Computed densities of states near the Fermi level of crystals that contain tellurium

Listed: 7 crystals that contain tellurium, with their densities of states near the Fermi level from LAK calculations in VASP. Structural relaxation was done separately, with r2SCAN. Mean atomic mass: taken from the formula, not from the calculations. Whether each of these crystals can actually be made is not established by the calculations, and some are known only on paper.

| crystal | structure | DOS within 0.2 eV of the Fermi level (states/eV per atom) | mean atomic mass (u) |
|---|---|---|---|
| In3Te2S | P-3m1 | 0.419 | 105 |
| Ti6FeTeS | P-6 | 0.832 | 56 |
| Zr6FeTeS | P-6 | 0.718 | 85 |
| Zn2Cd2TeS3 | Pmmm | 0.103 | 72 |
| Hf6FeTeS | P-6 | 0.577 | 143 |
| Cd2Ge2TeS3 | Pmmm | 0.091 | 74 |
| Ti5Te4 | I4/m | 0.700 | 83 |

The density of states near the Fermi level is highest for Ti6FeTeS (0.832 states/eV per atom) and lowest for Cd2Ge2TeS3 (0.091 states/eV per atom). In this table, mean atomic mass and density of states near the Fermi level show no clear relation.